Minimum direct gaps of crystals that contain phosphorus

With r2SCAN in GPAW 26.7.0, the minimum direct gaps were calculated for 15 crystals that contain phosphorus. The results are listed in the table. A separate method, PBE, was used earlier to relax the structures. The column of mean atomic mass comes from the formula, not from the calculations.

| crystal | structure | mean atomic mass (u) | minimum direct gap (eV) |
|---|---|---|---|
| AlIn2As2P | P3m1 | 72.91 | 0.79 |
| LiP5 | Pna2_1 | 26.97 | 1.54 |
| Na3VP2Cl2 | Fmm2 | 31.59 | 0.89 |
| Ga3AsP2 | P3m1 | 57.67 | 1.47 |
| Ba3ZnP2S | P4/mmm | 81.63 | 1.07 |
| Al2PCl | Pmn2_1 | 30.10 | 2.02 |
| MgSiP2 | I-42d | 28.58 | 1.65 |
| AlGa2AsP2 | P3m1 | 50.55 | 1.63 |
| Al4SbAsP2 | Cm | 45.82 | 1.21 |
| GaInAsP | P3m1 | 72.61 | 0.16 |
| Al2GaP3 | Cm | 36.10 | 2.14 |
| Cs4VInP4 | I222 | 82.13 | 0.57 |
| AlIn2As2P | I-4m2 | 72.91 | 0.91 |
| Li3P | P6_3/mmc | 12.95 | 2.56 |
| B6P | R-3m | 13.69 | 2.74 |

At the top of the range in minimum direct gap stands B6P, with 2.74 eV. At the bottom stands GaInAsP, with 0.16 eV. Crystals with a larger minimum direct gap mostly have a lower mean atomic mass. This is a tendency, not a strict rule. Against this tendency, the mean atomic mass of Ga3AsP2 (57.67 u) is higher than that of Na3VP2Cl2 (31.59 u), although Ga3AsP2 has a larger minimum direct gap (1.47 eV against 0.89 eV). Of these crystals, 4 contain indium. Their mean minimum direct gap is 0.61 eV. For the others, it is 1.72 eV.